Using GPAW with LDA, I calculated the electron affinity, ionisation energy and band gap of 6 films that contain titanium, as listed below. The geometries came from an earlier relaxation with PBE.

| crystal | crystal structure | film | electron affinity (eV) | ionisation energy (eV) | band gap (eV) |
|---|---|---|---|---|---|
| TiHgN2(11-20) | P3m1 | 5.1 Å | 3.67 | 5.0 | 1.30 |
| TiSnPb2O6(100) | I4/m | 11.4 Å | 4.33 | 6.3 | 1.94 |
| MgTi2O5(001) | Cmcm | 10.1 Å | 4.50 | 6.5 | 1.99 |
| Rb2TiCl6(111) | Fm-3m | 5.9 Å | 4.76 | 7.0 | 2.21 |
| HfTiO4(100) | I-4m2 | 7.8 Å | 4.31 | 7.2 | 2.90 |
| TiO2(10-11) | P3_121 | 7.8 Å | 5.00 | 8.2 | 3.18 |

Ordering the table by band gap gave the same sequence as ordering it by ionisation energy, without a single exception. Of all the crystals in the table, TiO2(10-11) came out with the highest ionisation energy, 8.2 eV, while TiHgN2(11-20) came out with the lowest ionisation energy, 5.0 eV.